### Mean nearest-neighbour distance and density across crystals of two elements

The rows hold 15 crystals of two elements. Their mean nearest-neighbour distance and density are calculated values, obtained with PBE in CP2K 2026.2. The mean atomic mass was not computed. It is read off the chemical formula.

| crystal | mean nearest-neighbour distance (Å) | mean atomic mass (u) | density (g/cm³) |
|---|---|---|---|
| SnBi (Cmce) | 3.2482 | 163.84 | 8.81 |
| Al3Ag (C2/m) | 2.8545 | 47.20 | 4.64 |
| Al4Pt (I4/mmm) | 2.7560 | 60.60 | 6.36 |
| PtIr (P-3m1) | 2.7189 | 193.65 | 21.27 |
| WAs2 (I4/mmm) | 2.6824 | 111.23 | 9.69 |
| AlRe3 (Fm-3m) | 2.6647 | 146.40 | 16.69 |
| TaSi2 (P6_422) | 2.5803 | 79.04 | 9.00 |
| Si3Sn (P-3m1) | 2.4358 | 50.74 | 3.50 |
| V2S5 (Cmmm) | 2.2706 | 37.45 | 2.83 |
| RuS2 (Pa-3) | 2.2683 | 55.06 | 6.07 |
| MoC (NiAs type) | 2.2059 | 53.98 | 8.54 |
| Nb6C5 (C2/m) | 2.1539 | 56.14 | 7.53 |
| TcO2 (fluorite) | 2.1125 | 43.00 | 7.43 |
| NbO2 (I4_1/amd) | 2.0202 | 41.63 | 5.74 |
| Si3C (C2/m) | 1.9596 | 24.07 | 2.68 |

Sort the rows by mean atomic mass, and the mean nearest-neighbour distance mostly rises along with it. TaSi2 and Al3Ag go against this. TaSi2 has the higher mean atomic mass (79.04 u against 47.20 u) but the smaller mean nearest-neighbour distance (2.5803 Å against 2.8545 Å). At the top for mean nearest-neighbour distance stands SnBi, with 3.2482 Å. At the bottom stands Si3C, with 1.9596 Å.